### Computed volume per atom and density for a set of crystals of space group Im-3

We report the volume per atom and density of 14 crystals of space group Im-3, calculated at the PET-OMat-S level with UPET 0.3.1. The mean atomic mass requires no calculation, as it is fixed by the chemical formula.

```
crystal      mean atomic mass (u)  volume per atom (Å³)  density (g/cm³)
CaV4Cu3O12                   31.3                10.096              5.2
CeFe4P12                     43.2                13.878              5.2
WO3                          58.0                14.343              6.7
CaCu3Pt4O12                  60.2                10.961              9.1
TiGa12                       68.0                18.041              6.3
IrP3                         71.3                16.454              7.2
NbGa12                       71.5                17.963              6.6
IrAs3                       104.2                19.903              8.7
FeSb3                       105.3                24.233              7.2
NiSb3                       106.0                24.616              7.2
RhSb3                       117.0                25.688              7.6
CeRu4Sb12                   118.0                24.247              8.1
IrSb3                       139.4                25.920              8.9
IrBi3                       204.8                29.609             11.5
```

The volume per atom is largest for IrBi3, at 29.609 Å³, and smallest for CaV4Cu3O12, at 10.096 Å³. A higher mean atomic mass is, for the most part, accompanied by a larger volume per atom. CaCu3Pt4O12 and CeFe4P12 run counter to this tendency. The mean atomic mass of CaCu3Pt4O12 (60.2 u) exceeds that of CeFe4P12 (43.2 u), whereas the volume per atom of CaCu3Pt4O12 (10.961 Å³) is smaller than that of CeFe4P12 (13.878 Å³). The 3 crystals that contain oxygen have a mean volume per atom of 11.800 Å³, compared with 21.868 Å³ for the remainder.